Each row is one of 12 crystals that contain sulfur. The columns hold effective electron mass, shear modulus, band gap and elastic constant C11. The values come from PBEsol calculations run in GPAW 26.7.0. Band gaps calculated with PBEsol are usually smaller than measured ones.

| crystal | structure | electron mass (mₑ) | shear modulus (GPa) | band gap (eV) | C11 (GPa) |
|---|---|---|---|---|---|
| Rb4SnS4 | P-43m | 0.4 | 8.06 | 2.02 | 31.38 |
| K6SeS2 | I4/mmm | 0.3 | 9.68 | 2.26 | 32.00 |
| Tl4SnS4 | P-43m | 0.4 | 3.89 | 0.90 | 40.04 |
| Mg3Te2S | I-4m2 | 0.2 | 12.61 | 2.04 | 65.72 |
| LiInS2 | P3m1 | 0.2 | 14.16 | 0.59 | 69.79 |
| Mg2AlCuS4 | I-42m | 0.2 | 23.42 | 2.04 | 88.07 |
| Zn3Cd3Se2S4 | P3m1 | 0.1 | 22.19 | 1.11 | 93.37 |
| Zn2HgSe2S | I-4m2 | 0.1 | 23.31 | 0.41 | 101.11 |
| CaAg2S2 | P-3m1 | 0.1 | 30.08 | 0.75 | 113.91 |
| Ca2MgS3 | P-3m1 | 0.4 | 42.48 | 2.35 | 119.16 |
| LiScS2 | R-3m | 0.5 | 40.68 | 1.34 | 139.15 |
| ZnSiCS | R3m | 0.3 | 84.38 | 0.81 | 266.67 |

- The shear modulus ranges from 3.89 GPa for Tl4SnS4 to 84.38 GPa for ZnSiCS.
- A higher shear modulus tends to go with a higher elastic constant C11.
- Rb4SnS4 and Tl4SnS4 run against this tendency. The shear modulus of Rb4SnS4 is higher, at 8.06 GPa against 3.89 GPa. Yet its elastic constant C11 is lower, at 31.38 GPa against 40.04 GPa.
- The 3 crystals that contain zinc have a mean shear modulus of 43.29 GPa. The others have a mean of 20.56 GPa.